Computed basal-plane lattice thermal conductivity at 300 K and elastic constant C12 for crystals of three elements

The table below lists the basal-plane lattice thermal conductivity at 300 K and elastic constant C12 of 15 crystals of three elements, all calculated with PBEsol in VASP.

| crystal | basal-plane lattice thermal conductivity at 300 K (W/(m K)) | C12 (GPa) |
|---|---|---|
| B3PN2 (I-4m2) | 225.6 | 52.51 |
| GaB2As3 (P3m1) | 67.8 | 48.04 |
| Al3AsP2 (P-4m2) | 44.1 | 34.77 |
| LiNbO2 (P6_3/mmc) | 31.0 | 119.57 |
| NaSbN2 (R-3m) | 26.6 | 72.90 |
| Mg2SeS (P3m1) | 15.4 | 45.11 |
| Mg3SeS2 (I-4m2) | 14.8 | 32.01 |
| AlAsO4 (I-4) | 7.8 | −11.49 |
| SrCd2P2 (P-3m1) | 4.6 | 38.46 |
| ZnHgS2 (P6_3mc) | 2.5 | 51.56 |
| CsLiS (P4/nmm) | 2.3 | 12.04 |
| Ca2AsI (R-3m) | 2.2 | 20.14 |
| AlPSe4 (I-4) | 1.8 | 2.61 |
| TlBiS2 (R-3m) | 1.3 | 26.34 |
| CsKS (P4/nmm) | 0.7 | 6.58 |

On the whole, the basal-plane lattice thermal conductivity at 300 K rises with the elastic constant C12. Compare TlBiS2 and AlAsO4. TlBiS2 has the higher elastic constant C12, 26.34 GPa against −11.49 GPa, yet the basal-plane lattice thermal conductivity at 300 K of TlBiS2, at 1.3 W/(m K), is lower than the 7.8 W/(m K) of AlAsO4.